### Fermi velocity and basal-plane product of resistivity and mean free path for a set of crystals of space group P-6m2 that contain phosphorus

Calculated Fermi velocity and basal-plane product of resistivity and mean free path are given for 7 crystals of space group P-6m2 that contain phosphorus. The calculations used PBEsol and were run in the unnamed plane-wave code.

| crystal | mean Fermi velocity (×10⁵ m/s) | basal-plane product of resistivity and mean free path (×10⁻¹⁶ Ω m²) |
|---|---|---|
| Mo2AsP | 5.8 | 12.8 |
| Mo2SbP | 4.7 | 12.9 |
| Mo2SiP | 4.4 | 12.9 |
| Mo2PN | 4.0 | 10.1 |
| TaNbP2 | 3.5 | 56.1 |
| Ta2AsP | 3.2 | 69.8 |
| Nb2AsP | 3.1 | 63.1 |

There is a tendency for the basal-plane product of resistivity and mean free path to be smaller in crystals whose Fermi velocity is higher, with some exceptions. A counterexample is Mo2SbP against Mo2PN: its Fermi velocity is higher (4.7 ×10⁵ m/s against 4.0 ×10⁵ m/s), but its basal-plane product of resistivity and mean free path of 12.9 ×10⁻¹⁶ Ω m² is larger than the 10.1 ×10⁻¹⁶ Ω m² of Mo2PN.